We calculated the elastic constant C13, volume per atom, transverse speed of sound and density of 15 crystals that contain tungsten with PET-OMat-S, running UPET 0.3.1, and the values are set out in the table below.

| crystal | C13 (GPa) | volume per atom (Å³) | transverse speed of sound (km/s) | density (g/cm³) |
|---|---|---|---|---|
| W2Mo2Si7Ge (P4mm) | 98.5 | 13.835 | 4.316 | 8.290 |
| Li2WSnO6 (R3) | 88.7 | 10.860 | 3.742 | 6.306 |
| V2CrWN2 (P4mm) | 195.0 | 10.527 | 3.669 | 9.615 |
| TaW3N4 (P-3m1) | 170.5 | 10.479 | 3.629 | 15.618 |
| NbWMo2Si2C2 (P3m1) | 170.9 | 12.940 | 3.619 | 8.804 |
| Ti3Al2W3C4 (P3m1) | 137.2 | 12.339 | 3.569 | 8.940 |
| CrW3CN3 (P3m1) | 190.0 | 9.907 | 3.538 | 13.777 |
| ZrWMoC2 (R3m) | 146.2 | 12.896 | 3.321 | 10.173 |
| NbCrW2P2 (P4mm) | 115.2 | 14.529 | 3.321 | 10.944 |
| Co2RhW (P4/mmm) | 180.7 | 12.600 | 3.189 | 13.331 |
| TiAlWMo (P4mm) | 137.4 | 15.894 | 2.910 | 9.263 |
| Pt2WMo (P4/mmm) | 195.4 | 15.480 | 2.774 | 17.966 |
| WMoSb2 (P-6m2) | 128.2 | 20.110 | 2.610 | 10.803 |
| BaCaWMoO8 (I-4) | 42.5 | 15.555 | 2.140 | 5.206 |
| Nb5Cr4W (P4/mmm) | 146.4 | 15.417 | 2.127 | 9.224 |

The highest transverse speed of sound in the table was that of W2Mo2Si7Ge, 4.316 km/s, and the lowest was that of Nb5Cr4W, 2.127 km/s. Crystals with a higher transverse speed of sound tended to have a smaller volume per atom. This did not hold for W2Mo2Si7Ge and CrW3CN3. The transverse speed of sound of W2Mo2Si7Ge was higher (4.316 km/s against 3.538 km/s), while its volume per atom was larger (13.835 Å³ against 9.907 Å³).